For 9 crystals of space group P-1 that contain indium, the table reports the lattice parameter c and bulk modulus. These are calculated values: MACE was used with MACE-MPA-0 throughout.

| crystal | c (Å) | bulk modulus (GPa) |
|---|---|---|
| ZnAl3In | 6.45 | 54 |
| Li3InMo2As2O14 | 10.04 | 67 |
| In2AsO5 | 7.09 | 82 |
| In2PO5 | 7.03 | 87 |
| Sc2Al4GaInO12 | 8.22 | 142 |
| Y2Sc4AlInN8 | 6.49 | 176 |
| YSc8InN10 | 7.23 | 177 |
| Sc8GaInN10 | 7.12 | 189 |
| Sc8AlInN10 | 7.10 | 199 |

The largest lattice parameter c in the table belongs to Li3InMo2As2O14, at 10.04 Å. The smallest belongs to ZnAl3In, at 6.45 Å. There is no clear connection between the bulk modulus and the lattice parameter c among these crystals. The mean lattice parameter c is 8.10 Å for the 4 crystals that contain oxygen and 6.88 Å for all the others. These results do not tell whether every crystal listed can actually be made. Some are known only from calculations.